## Crystals of space group Pmmm that contain molybdenum: formation energy, density of states near the Fermi level and lattice parameter a

Listed below are 10 crystals of space group Pmmm that contain molybdenum with their formation energy, density of states near the Fermi level and lattice parameter a. The values were calculated in Quantum ESPRESSO 7.5 at the PBE level.

\begin{tabular}{lrrr}
\hline
crystal & formation energy (eV/atom) & DOS within 0.2 eV of the Fermi level (states/eV per atom) & a (Å) \\
\hline
CoNiMo2 & 0.0223 & 0.830 & 2.6393 \\
TiCoRuMo & -0.1007 & 1.312 & 3.4846 \\
Hf2NbMoSi4 & -0.2769 & 0.637 & 3.6532 \\
Hf2VMoSi4 & -0.2471 & 0.823 & 3.6647 \\
Hf2TiMoSi4 & -0.3500 & 0.607 & 3.7010 \\
TaCoRuMo & -0.0474 & 1.072 & 3.7104 \\
NbCoRuMo & -0.0098 & 1.110 & 3.7315 \\
ZrHf2MoSi4 & -0.3496 & 0.578 & 3.7602 \\
CoRuWMo & 0.0518 & 0.855 & 3.7724 \\
CoRuMo2Si2 & -0.0130 & 0.667 & 3.8426 \\
\hline
\end{tabular}

The density of states near the Fermi level and the lattice parameter a appeared unrelated across the table. Of the crystals in the table, CoRuMo2Si2 had the largest lattice parameter a, at 3.8426 Å, and CoNiMo2 the smallest, at 2.6393 Å.